**Results for crystals of space group R3m that contain arsenic: volume per atom and density**

We calculated the volume per atom and density of 18 crystals of space group R3m that contain arsenic with GFN1-xTB, running tblite, and the values are set out in the table below. The mean atomic mass was not a result of the calculations. It followed directly from the formula.

\begin{tabular}{lrrr}
\hline
crystal & volume per atom (Å³) & mean atomic mass (u) & density (g/cm³) \\
\hline
Al4AsP2N & 19.268 & 32.4 & 2.788 \\
B4As3N & 11.442 & 35.3 & 5.116 \\
Al4GaAsP4 & 21.627 & 37.6 & 2.890 \\
Al8As4P3N & 20.268 & 38.9 & 3.188 \\
Al5As3P2 & 21.490 & 42.2 & 3.258 \\
Al4As3N & 19.230 & 43.3 & 3.742 \\
GaB3As4 & 15.476 & 50.2 & 5.390 \\
AlGa3As2P2 & 22.658 & 56.0 & 4.104 \\
AlGa3BAs5 & 21.652 & 62.2 & 4.767 \\
Al3In2As4N & 21.615 & 62.4 & 4.796 \\
Ga4InAs2P3 & 23.393 & 63.6 & 4.518 \\
Ga4As3N & 21.146 & 64.7 & 5.081 \\
Ga3In2As5 & 24.845 & 81.3 & 5.436 \\
AlGa3TlAs5 & 25.415 & 81.5 & 5.326 \\
GaIn3As3P & 26.204 & 83.7 & 5.306 \\
Ga3In4As7 & 25.660 & 85.2 & 5.514 \\
In4As3N & 24.644 & 87.3 & 5.879 \\
In7Sb2As4P & 29.597 & 98.4 & 5.522 \\
\hline
\end{tabular}

In most cases, a crystal with a larger volume per atom than another also had a higher mean atomic mass. An exception was found in Al4GaAsP4 and GaB3As4. Although the volume per atom was larger for Al4GaAsP4 (21.627 Å³) than for GaB3As4 (15.476 Å³), the mean atomic mass of Al4GaAsP4 was lower: 37.6 u against 50.2 u. Splitting the table into the 3 crystals that contain boron and the rest gave mean values of the volume per atom of 16.190 Å³ and 23.137 Å³, respectively. The series B4As3N 11.442 Å³, Al4As3N 19.230 Å³, Ga4As3N 21.146 Å³, In4As3N 24.644 Å³ showed a steady rise of the volume per atom as one element was replaced by the next one down its group. Of all the crystals listed, In7Sb2As4P had the largest volume per atom and B4As3N the smallest.